### Films with (100) faces that contain arsenic and their electron affinity, ionisation energy and minimum direct gap

We calculated electron affinity, ionisation energy and minimum direct gap for 9 films with (100) faces that contain arsenic with PBE, using SIESTA, and put the results in the table below. The geometries come from an earlier relaxation with PBEsol.

| crystal | crystal structure | film | electron affinity (eV) | ionisation energy (eV) | minimum direct gap (eV) |
|---|---|---|---|---|---|
| Al2Ga3As2P3(100) | Imm2 | 5.9 Å | 4.9 | 5.166 | 0.650 |
| Al4GaAs5(100) | Imm2 | 8.0 Å | 4.0 | 5.165 | 1.176 |
| Al3Ga2As4P(100) | I-4m2 | 8.0 Å | 4.0 | 5.108 | 1.598 |
| Ga3In2As5(100) | I-4m2 | 4.1 Å | 3.6 | 4.936 | 1.346 |
| Ga3SbAs2(100) | Imm2 | 4.1 Å | 3.5 | 4.931 | 1.634 |
| AlGa2As2N(100) | Imm2 | 3.7 Å | 4.3 | 4.747 | 0.451 |
| AlGa2SbAs2(100) | Imm2 | 8.3 Å | 3.9 | 4.642 | 0.850 |
| AlIn4As3P2(100) | C2 | 18.7 Å | 3.3 | 4.301 | 1.042 |
| LiBeAs(100) | P4/nmm | 11.2 Å | 2.9 | 4.096 | 1.785 |

There's a general trend here: the larger the electron affinity, the higher the ionisation energy, more or less. It doesn't hold for AlGa2As2N(100) compared with Ga3In2As5(100). Its electron affinity is larger (4.3 eV against 3.6 eV), yet its ionisation energy, at 4.747 eV, is lower than that of Ga3In2As5(100), at 4.936 eV. The range of ionisation energy runs from 4.096 eV for LiBeAs(100) up to 5.166 eV for Al2Ga3As2P3(100).